**Crystals of space group R3 compared by shear modulus, entropy at 298 K, linear thermal expansion coefficient at 300 K and Grüneisen parameter**

Calculations with PET-OMAD-S in UPET supplied the shear modulus, entropy at 298 K, linear thermal expansion coefficient at 300 K and Grüneisen parameter for the 10 crystals of space group R3 listed here.

```json
[
  {"crystal": "Ca3Ga3Ge2SnH3", "shear modulus (GPa)": 30.7, "entropy at 298 K (J/(K·mol of atoms))": 29, "linear thermal expansion at 300 K (×10⁻⁶/K)": 18.13, "Grüneisen parameter at 300 K": 1.40},
  {"crystal": "Ba2SrAl3Ge3H3", "shear modulus (GPa)": 35.2, "entropy at 298 K (J/(K·mol of atoms))": 27, "linear thermal expansion at 300 K (×10⁻⁶/K)": 17.20, "Grüneisen parameter at 300 K": 1.48},
  {"crystal": "BaSr2Al3Ge3H3", "shear modulus (GPa)": 36.1, "entropy at 298 K (J/(K·mol of atoms))": 27, "linear thermal expansion at 300 K (×10⁻⁶/K)": 17.46, "Grüneisen parameter at 300 K": 1.47},
  {"crystal": "Ba3Al3SiGe2H3", "shear modulus (GPa)": 36.0, "entropy at 298 K (J/(K·mol of atoms))": 27, "linear thermal expansion at 300 K (×10⁻⁶/K)": 14.64, "Grüneisen parameter at 300 K": 1.30},
  {"crystal": "Ba3Al3Si2GeH3", "shear modulus (GPa)": 36.5, "entropy at 298 K (J/(K·mol of atoms))": 26, "linear thermal expansion at 300 K (×10⁻⁶/K)": 13.91, "Grüneisen parameter at 300 K": 1.25},
  {"crystal": "TiCd2SnO6", "shear modulus (GPa)": 43.1, "entropy at 298 K (J/(K·mol of atoms))": 22, "linear thermal expansion at 300 K (×10⁻⁶/K)": 9.16, "Grüneisen parameter at 300 K": 1.46},
  {"crystal": "NaLiNb2O6", "shear modulus (GPa)": 37.5, "entropy at 298 K (J/(K·mol of atoms))": 20, "linear thermal expansion at 300 K (×10⁻⁶/K)": 20.23, "Grüneisen parameter at 300 K": 1.57},
  {"crystal": "Mg2TiSiO6", "shear modulus (GPa)": 98.3, "entropy at 298 K (J/(K·mol of atoms))": 13, "linear thermal expansion at 300 K (×10⁻⁶/K)": 7.29, "Grüneisen parameter at 300 K": 1.27},
  {"crystal": "Mg2SiGeO6", "shear modulus (GPa)": 107.6, "entropy at 298 K (J/(K·mol of atoms))": 13, "linear thermal expansion at 300 K (×10⁻⁶/K)": 7.12, "Grüneisen parameter at 300 K": 1.27},
  {"crystal": "Al3GaO6", "shear modulus (GPa)": 133.3, "entropy at 298 K (J/(K·mol of atoms))": 12, "linear thermal expansion at 300 K (×10⁻⁶/K)": 6.34, "Grüneisen parameter at 300 K": 1.39}
]
```

The spread in shear modulus is bounded by Ca3Ga3Ge2SnH3, at 30.7 GPa, and Al3GaO6, at 133.3 GPa. Crystals with a higher entropy at 298 K tend, on the whole, to have a lower shear modulus. The trend fails for TiCd2SnO6 against NaLiNb2O6: TiCd2SnO6 leads in entropy at 298 K (22 J/(K·mol of atoms) against 20 J/(K·mol of atoms)), but its shear modulus is higher (43.1 GPa against 37.5 GPa). Separating out the 5 crystals that contain oxygen gives an average shear modulus of 84.0 GPa for this group and 34.9 GPa for all others. These calculations do not reveal whether each crystal can be made in practice. Some of the structures considered here are purely hypothetical.